### Films with (110) faces: ionisation energy, band gap and electron affinity

Below are the ionisation energy, band gap and electron affinity of 8 films with (110) faces. They were calculated, not measured. The method was rev-vdW-DF2, and the program was VASP 6.6.1. The geometries come from a prior relaxation with PBEsol.

```
crystal      crystal structure                    film  ionisation energy (eV)  band gap (eV)  electron affinity (eV)
GaP(110)                     –  10 Å, P at the surface                   5.473            0.9                   4.553
ZnSnP2(110)              I-42d                   4.0 Å                   5.508            1.1                   4.401
GaAs(110)          zinc blende                  16.1 Å                   5.034            0.7                   4.291
Pb2TeS(110)             P4/mmm                  12.6 Å                   4.622            0.5                   4.099
ZnSe(110)          zinc blende                   6.0 Å                   5.798            1.9                   3.933
Si(110)                diamond         5.8 Å, H-capped                   5.036            1.5                   3.518
YAl2N3(110)             Cmc2_1                  15.0 Å                   4.010            1.9                   2.115
KH(110)              rock salt                   4.0 Å                   3.629            2.2                   1.405
```

The electron affinity and the band gap tend to move in opposite directions. This holds for most entries. An exception appears with GaP(110) and Pb2TeS(110). With 4.553 eV, GaP(110) has the larger electron affinity, while Pb2TeS(110) has 4.099 eV. The band gap of GaP(110), 0.9 eV, is larger than the 0.5 eV of Pb2TeS(110).